## Maximum gap near the Fermi level and defect formation energy for a set of point defects in crystals that contain calcium

This table covers 13 point defects in crystals that contain calcium. The columns give maximum gap near the Fermi level and defect formation energy, calculated with PBEsol using Quantum ESPRESSO.

| crystal | crystal structure | defect | max. gap near the Fermi level (eV) | defect formation energy (eV) |
|---|---|---|---|---|
| CaCdO2 | P-4m2 | Li interstitial, cell of 33 atoms | 1.26 | −1.310 |
| CaMg4O5 | R-3m | Ca-on-Mg antisite (site 2 of 2), cell of 40 atoms | 4.27 | 0.080 |
| CaBrF | P4/nmm | O interstitial, cell of 25 atoms | 2.44 | 0.526 |
| Ca6HfO8 | Fm-3m | O interstitial, cell of 31 atoms | 3.55 | 0.867 |
| Rb2Ca2SbAs | P4mm | Rb interstitial, +1.5% biaxial strain in the (001) plane, cell of 25 atoms | 1.36 | 1.210 |
| Ca3PI3 | I4_132 | Cu interstitial, cell of 29 atoms | 1.57 | 1.874 |
| SrCaAu4O8 | I-4 | O vacancy (site 1 of 2), cell of 27 atoms | 1.16 | 2.184 |
| SrCaSi | Pnma | Ca interstitial, cell of 25 atoms | 0.39 | 2.498 |
| CaSO4 | Pmn2_1 | O vacancy (site 1 of 3), cell of 23 atoms | 5.26 | 3.080 |
| Ca2HN | P-3m1 | N vacancy, cell of 35 atoms | 0.86 | 3.264 |
| CaPbF4 | R-3m | Pb vacancy, −1% biaxial strain in the (0001) plane, cell of 23 atoms | 3.33 | 4.958 |
| Ca3SiO5 | R3m | O vacancy (site 2 of 9), cell of 26 atoms | 2.36 | 5.849 |
| CaH2CClO3 | C2/m | Cl-on-Ca antisite, cell of 32 atoms | 1.56 | 10.226 |

Knowing the maximum gap near the Fermi level of a crystal here says little about its defect formation energy. The Cu interstitial in Ca3PI3 and the Cl-on-Ca antisite in CaH2CClO3 have nearly the same maximum gap near the Fermi level, 1.57 eV and 1.56 eV. Their defect formation energy differs clearly: 1.874 eV against 10.226 eV. All defects are treated as neutral. The energies refer to exchange of atoms with the pure elements.